A survey of electron affinity, ionisation energy and minimum direct gap in films that contain tin

The table summarizes HSE06 results from VASP 6.6.1 for the electron affinity, ionisation energy and minimum direct gap of 10 films that contain tin. The geometries were taken from an earlier relaxation carried out with PBEsol.

```
crystal            crystal structure             film  electron affinity (eV)  ionisation energy (eV)  minimum direct gap (eV)
SnSiO4(010)                     Cmmm            6.4 Å                     5.5                     8.7                      3.3
MgSnO3(11-20)                    R-3           10.6 Å                     5.0                     7.9                      2.9
TiSnO4(010)                     Cmmm           13.3 Å                     5.0                     8.4                      3.5
Sn2SbBr(11-20)                 P-6m2            4.3 Å                     4.1                     4.8                      0.7
SnPbSeS(11-20)                   R3m           10.5 Å                     3.8                     4.6                      1.1
Ge3Sn2Te3Se2(010)                 Cm            8.3 Å                     3.8                     4.8                      1.1
Ge4SnTe4S(11-20)                 R3m            4.2 Å                     3.7                     4.9                      1.1
GeSn2Te2S(11-20)                P3m1            4.2 Å                     3.5                     5.1                      1.7
Si2Ge3Sn(100)                  I-4m2  8.1 Å, H-capped                     3.2                     4.8                      1.5
Ba2Sn(010)                      Pnma           11.1 Å                     2.0                     2.5                      0.5
```

The minimum direct gap spans from 0.5 eV for Ba2Sn(010) up to 3.5 eV for TiSnO4(010). There is a general trend for the ionisation energy to be higher where the minimum direct gap is larger. Not every crystal follows this pattern. Compare SnPbSeS(11-20) and Sn2SbBr(11-20), whose minimum direct gap values are 1.1 eV and 0.7 eV, respectively. Although the minimum direct gap of SnPbSeS(11-20) is larger, its ionisation energy (4.6 eV) is lower than that of Sn2SbBr(11-20) (4.8 eV). On average, the minimum direct gap comes to 3.2 eV for the 3 crystals that contain oxygen and to 1.1 eV for the others.